The table below lists the density of states near the Fermi level and net spin moment per atom of 12 films that contain cobalt, as calculated with revPBE in SIESTA 5.4.2. Before the calculations, the structures were relaxed with PBE.

| crystal | crystal structure | film | DOS within 0.2 eV of the Fermi level (states/eV per atom) | net moment per atom (μB) |
|---|---|---|---|---|
| CaCo2P2(100) | I4/mmm | 7.7 Å | 0.548 | 0.000 |
| Mn3CoB4(001) | – | 8 Å, Co at the surface | 0.608 | 0.759 |
| ZnCo(10-10) | P6/mmm | 11.3 Å | 0.811 | 0.677 |
| Fe2CoNi(110) | P4/mmm | 6.2 Å | 0.824 | 2.102 |
| Fe7Co2C3(100) | – | 8 Å, Co at the surface | 0.866 | 1.468 |
| Fe5Co6Ni9(111) | – | 10 Å, Co at the surface | 0.907 | 1.536 |
| CrFeCoSi(110) | F-43m | 4.0 Å | 1.029 | 1.625 |
| FeCo(010) | Cmme | 8.1 Å | 1.031 | 2.250 |
| Co3W(111) | Cu3Au type | 8.3 Å | 1.032 | 0.341 |
| HfCo2Ni2As2(001) | – | 8 Å, Co at the surface | 1.050 | 0.422 |
| CoAg(11-20) | R-3m | 8.1 Å | 1.111 | 0.880 |
| CoRh(11-20) | WC type | 8.0 Å | 1.340 | 1.367 |

Within this set, the density of states near the Fermi level does not follow the net spin moment per atom in any recognizable way. The extremes of the density of states near the Fermi level in this set are CoRh(11-20), at 1.340 states/eV per atom, and CaCo2P2(100), at 0.548 states/eV per atom, the former being the highest and the latter the lowest.